**Comparing point defects in crystals that contain titanium by change in volume per atom, distance to the site's neighbours and density of states near the Fermi level**

Using VASP 6.6.1 and PBEsol, we calculated the change in volume per atom, distance to the site's neighbours and density of states near the Fermi level for 10 point defects in crystals that contain titanium, and the table shows the results.

```json
[
  {"crystal": "TiN", "crystal structure": "rock salt", "defect": "Ce-doped, cell of 32 atoms", "change in volume (%)": 4.5, "mean distance to neighbours (Å)": 2.2552, "DOS within 0.4 eV of the Fermi level (states/eV per atom)": 0.417},
  {"crystal": "Ti3TaSi4", "crystal structure": "Pmmm", "defect": "25% As", "change in volume (%)": 3.4, "mean distance to neighbours (Å)": 2.8060, "DOS within 0.4 eV of the Fermi level (states/eV per atom)": 0.556},
  {"crystal": "TiIrO4", "crystal structure": "P-42_1m", "defect": "In-doped, cell of 24 atoms", "change in volume (%)": 2.8, "mean distance to neighbours (Å)": 2.1198, "DOS within 0.4 eV of the Fermi level (states/eV per atom)": 0.384},
  {"crystal": "Zr2TiNiSi4", "crystal structure": "Pm", "defect": "25% Ga", "change in volume (%)": 2.2, "mean distance to neighbours (Å)": 2.6598, "DOS within 0.4 eV of the Fermi level (states/eV per atom)": 0.548},
  {"crystal": "TiNiSi2", "crystal structure": "P4/mmm", "defect": "12.5% Zr", "change in volume (%)": 2.0, "mean distance to neighbours (Å)": 2.7114, "DOS within 0.4 eV of the Fermi level (states/eV per atom)": 0.499},
  {"crystal": "TiSi", "crystal structure": "Pnma", "defect": "25% Ge", "change in volume (%)": 1.9, "mean distance to neighbours (Å)": 2.5982, "DOS within 0.4 eV of the Fermi level (states/eV per atom)": 0.407},
  {"crystal": "HfTiCN", "crystal structure": "P4mm", "defect": "25% Zr", "change in volume (%)": 0.6, "mean distance to neighbours (Å)": 2.2404, "DOS within 0.4 eV of the Fermi level (states/eV per atom)": 0.264},
  {"crystal": "TiRuMo2N2", "crystal structure": "Imm2", "defect": "10% W", "change in volume (%)": 0.1, "mean distance to neighbours (Å)": 2.0939, "DOS within 0.4 eV of the Fermi level (states/eV per atom)": 0.562},
  {"crystal": "TiMoC", "crystal structure": "P3m1", "defect": "11.1% O", "change in volume (%)": -0.2, "mean distance to neighbours (Å)": 2.1320, "DOS within 0.4 eV of the Fermi level (states/eV per atom)": 0.542},
  {"crystal": "Ti4Al2CN", "crystal structure": "P-3m1", "defect": "Si-doped, cell of 32 atoms", "change in volume (%)": -1.1, "mean distance to neighbours (Å)": 2.8881, "DOS within 0.4 eV of the Fermi level (states/eV per atom)": 0.419}
]
```

Sorting the crystals by distance to the site's neighbours does not bring any clear order to their densities of states near the Fermi level. No crystal in the table exceeds the density of states near the Fermi level of TiRuMo2N2 with 10% W, at 0.562 states/eV per atom, and none falls below that of HfTiCN with 25% Zr, at 0.264 states/eV per atom. Although the distance to the site's neighbours of Ce-doped TiN (2.2552 Å) is close to that of HfTiCN with 25% Zr (2.2404 Å), the two differ clearly in density of states near the Fermi level: 0.417 states/eV per atom for Ce-doped TiN, 0.264 states/eV per atom for HfTiCN with 25% Zr.